**Films that contain phosphorus: electron affinity, minimum direct gap and ionisation energy**

Listed here are 7 films that contain phosphorus with their electron affinity, minimum direct gap and ionisation energy. I obtained every value from SCAN calculations run in GPAW 26.7.0. Structural relaxation was done separately, with PBE, before these runs.

\begin{tabular}{lrrrrr}
\hline
crystal & crystal structure & film & electron affinity (eV) & minimum direct gap (eV) & ionisation energy (eV) \\
\hline
Ga2AsP(100) & C2/m & 13.1 Å & 4.4 & 0.3 & 4.783 \\
CaCuP(11-20) & P6\_3/mmc & 6.1 Å & 3.6 & 0.7 & 4.272 \\
AlGa2As2P(11-20) & P3m1 & 6.0 Å & 4.9 & 0.8 & 5.504 \\
InP(110) & zinc blende & 10.5 Å & 4.1 & 1.3 & 5.421 \\
Al6As5P(10-10) & P31m & 6.0 Å & 4.5 & 1.6 & 5.745 \\
BP(110) & zinc blende & 9.6 Å & 5.1 & 1.8 & 5.846 \\
GaP(10-10) & wurtzite & 13.4 Å & 3.9 & 1.8 & 5.504 \\
\hline
\end{tabular}

I see a general tendency for ionisation energy and minimum direct gap to increase together. Al6As5P(10-10) goes against this. Its ionisation energy is higher than that of GaP(10-10) (5.745 eV against 5.504 eV), yet its minimum direct gap is smaller (1.6 eV against 1.8 eV). At the top end of ionisation energy is BP(110) with 5.846 eV. At the bottom end is CaCuP(11-20) with 4.272 eV.